**Computed minimum optical phonon frequency and density of crystals that contain selenium**

This file holds minimum optical phonon frequency and density for 10 crystals that contain selenium. The values come from HSE06 calculations run in VASP.

```json
[
  {"crystal": "LiTaSe3", "structure": "R3c", "min. optical phonon at Γ (cm⁻¹)": 57.71, "density (g/cm³)": 6.4},
  {"crystal": "CuBSe2", "structure": "I-42d", "min. optical phonon at Γ (cm⁻¹)": 74.13, "density (g/cm³)": 5.7},
  {"crystal": "Ba2HfSe2S2", "structure": "I4/mmm", "min. optical phonon at Γ (cm⁻¹)": 58.68, "density (g/cm³)": 5.6},
  {"crystal": "CdSe", "structure": "wurtzite", "min. optical phonon at Γ (cm⁻¹)": 36.34, "density (g/cm³)": 5.5},
  {"crystal": "Be4Te3Se", "structure": "P-4m2", "min. optical phonon at Γ (cm⁻¹)": 80.37, "density (g/cm³)": 4.9},
  {"crystal": "AlAgSe2", "structure": "I-42d", "min. optical phonon at Γ (cm⁻¹)": 33.27, "density (g/cm³)": 4.9},
  {"crystal": "Cu2Se", "structure": "Pn-3m", "min. optical phonon at Γ (cm⁻¹)": 27.18, "density (g/cm³)": 4.7},
  {"crystal": "Mg4TeSe3", "structure": "Pm-3m", "min. optical phonon at Γ (cm⁻¹)": 58.61, "density (g/cm³)": 4.4},
  {"crystal": "Mg2AlAgSe4", "structure": "I-42m", "min. optical phonon at Γ (cm⁻¹)": 49.62, "density (g/cm³)": 4.1},
  {"crystal": "LiMg2AlSe4", "structure": "I-42m", "min. optical phonon at Γ (cm⁻¹)": 81.36, "density (g/cm³)": 3.3}
]
```

In this table, the density says little about the minimum optical phonon frequency. The highest minimum optical phonon frequency belongs to LiMg2AlSe4 (81.36 cm⁻¹). The lowest minimum optical phonon frequency belongs to Cu2Se (27.18 cm⁻¹). A similar density does not mean a similar minimum optical phonon frequency. Ba2HfSe2S2 and CdSe have 5.6 g/cm³ and 5.5 g/cm³, but 58.68 cm⁻¹ and 36.34 cm⁻¹.